### Point defects in crystals that contain titanium: density of states near the Fermi level and substitution energy

Calculated values of density of states near the Fermi level and substitution energy are given for 10 point defects in crystals that contain titanium. The calculations used PBEsol in GPAW.

| crystal | crystal structure | defect | DOS within 0.4 eV of the Fermi level (states/eV per atom) | substitution energy (eV) |
|---|---|---|---|---|
| Ti | hcp | Hf-doped, +1.6% biaxial strain in the (0001) plane, cell of 36 atoms | 1.21 | 0.1 |
| Ti3VSi4 | Pmmm | Ta-doped, cell of 32 atoms | 0.64 | 0.6 |
| TiSi | Cmmm | Zr-doped, cell of 32 atoms | 0.59 | 0.1 |
| Ti3Al5 | Pmmm | Sn-doped, cell of 32 atoms | 0.59 | 0.1 |
| Ti3Al8Mo | Imm2 | Cd-doped, cell of 24 atoms | 0.58 | 0.7 |
| TiNiSi2 | P4/mmm | V-doped, cell of 32 atoms | 0.53 | 0.7 |
| ZrTiN2 | P4/mmm | Pb-doped, cell of 32 atoms | 0.37 | 6.8 |
| ZrTiSi4 | F222 | Hf-doped, cell of 36 atoms | 0.36 | 0.1 |
| ZrHfTiN3 | P3m1 | C-doped, cell of 24 atoms | 0.33 | 1.7 |
| Ti2CN | R-3m | O-doped, cell of 28 atoms | 0.32 | −3.8 |

The data show no evident relation between the substitution energy and the density of states near the Fermi level.

The pure elements serve as the reservoir for exchanged atoms, and all defects are neutral.